**Results for crystals that contain silicon: refractive index, static permittivity and volume per atom**

Using Quantum ESPRESSO with PBEsol, we computed the refractive index, static permittivity and volume per atom of 8 crystals that contain silicon. The table gives the values.

| crystal | structure | long-wavelength refractive index | static relative permittivity | volume per atom (Å³) |
|---|---|---|---|---|
| HfSiO4 | P-6m2 | 1.5 | 3.87 | 23.1 |
| SiO2 | C222_1 | 1.5 | 4.01 | 15.3 |
| SiO2 | P6_222 | 1.5 | 4.57 | 13.7 |
| SiC5 | P3m1 | 2.6 | 7.91 | 7.2 |
| Zn2SiO4 | I-42d | 1.9 | 9.54 | 11.3 |
| SiGe5N8 | I-4 | 2.4 | 11.63 | 11.0 |
| TiSi3C4 | P-43m | 3.3 | 15.54 | 11.0 |
| Hf2TiSiO8 | I-4m2 | 2.1 | 16.19 | 11.4 |

Of the crystals in the table, HfSiO4 had the largest volume per atom (23.1 Å³) and SiC5 the smallest volume per atom (7.2 Å³). The volume per atom and the refractive index mostly moved in opposite directions: where the volume per atom was larger, the refractive index was usually lower. TiSi3C4 and SiC5 went against the tendency. The volume per atom was larger for TiSi3C4 (11.0 Å³) than for SiC5 (7.2 Å³), while the refractive index of TiSi3C4 (3.3) was higher than that of SiC5 (2.6). The 5 crystals that contain oxygen had a mean volume per atom of 15.0 Å³, the others one of 9.7 Å³.